For 6 crystals that contain cadmium, the Poisson's ratio, shear modulus and band gap were calculated with PBE, using Quantum ESPRESSO. The results are collected in the following table.

| crystal | structure | Poisson's ratio | shear modulus (GPa) | band gap (eV) |
|---|---|---|---|---|
| Cs2CdCl2F2 | I4/mmm | 0.337 | 7 | 3.413 |
| Cs2CdCl4 | I4/mmm | 0.311 | 7 | 3.113 |
| Mg3Zn2CdSe6 | P3m1 | 0.334 | 18 | 1.202 |
| Zn3CdO4 | Pm-3m | 0.343 | 54 | 0.000 |
| Li3Cd | Cu3Au type | 0.296 | 10 | 0.000 |
| LiCd3 | Cu3Au type | 0.352 | 13 | 0.000 |

In most cases, a crystal with a larger band gap than another had a lower shear modulus. An exception was found in Mg3Zn2CdSe6 and Li3Cd. Although the band gap was larger for Mg3Zn2CdSe6 (1.202 eV) than for Li3Cd (0.000 eV), the shear modulus of Mg3Zn2CdSe6 was higher: 18 GPa against 10 GPa.